For 8 crystals of space group P4/nmm, the table gives band gaps as calculated with LDA in GPAW. All structures come from an earlier relaxation with rev-vdW-DF2, a different method. The mean atomic mass needs no calculation of the crystal, since the formula fixes it.

```
crystal	mean atomic mass (u)	band gap (eV)
MgSnO2	44	1.8
SrSnF4	47	3.4
CaSnCl4	50	2.7
GeSnO2	56	0.4
SnO	67	0.2
SnS	75	0.2
SnSe	99	0.0
CdSnTeSe	109	0.0
```

As a rule, a higher mean atomic mass goes with a smaller band gap in this table. Compare SrSnF4 with MgSnO2: SrSnF4 has the higher mean atomic mass, 47 u against 44 u, and still its band gap (3.4 eV) is larger than that of MgSnO2 (1.8 eV). Usually the band gaps from LDA fall below the measured ones.